The band gap and density of crystals that contain zinc

For 9 crystals that contain zinc, the band gap and density were calculated with PBE in CP2K 2026.2. The values are collected in the following table. The mean atomic mass follows from the chemical formula, so it does not depend on the calculations.

| crystal | structure | band gap (eV) | mean atomic mass (u) | density (g/cm³) |
|---|---|---|---|---|
| V4ZnPbC2 | P-6m2 | 0.000 | 62.5 | 7.7 |
| Zn4TeSeS2 | I-42m | 1.178 | 66.5 | 4.7 |
| LaZnNi | P-62m | 0.000 | 87.7 | 7.1 |
| ZnCu2GeS4 | I-42m | 0.236 | 49.2 | 4.2 |
| Ta2ZnMo | Heusler | 0.000 | 130.8 | 13.0 |
| ZnBiF6 | R-3 | 0.000 | 48.5 | 4.7 |
| ZnSnO2 | P3m1 | 0.553 | 54.0 | 5.5 |
| Zn2CdS3 | P6_3mc | 1.407 | 56.6 | 4.2 |
| Zn2Cd2TeS3 | Pm | 0.592 | 72.4 | 4.7 |

- For most pairs of crystals, the one with the larger band gap has the lower density.
- The comparison of Zn4TeSeS2 with ZnCu2GeS4 departs from the trend: the band gap is 1.178 eV for Zn4TeSeS2 and 0.236 eV for ZnCu2GeS4, but the density is 4.7 g/cm³ and 4.2 g/cm³, so Zn4TeSeS2 has the higher value.
- A further exception is ZnSnO2 against ZnBiF6: its band gap is larger (0.553 eV against 0.000 eV), yet its density is higher (5.5 g/cm³ against 4.7 g/cm³).
- The 4 crystals that contain sulfur have a mean density of 4.5 g/cm³, while the others average 7.6 g/cm³.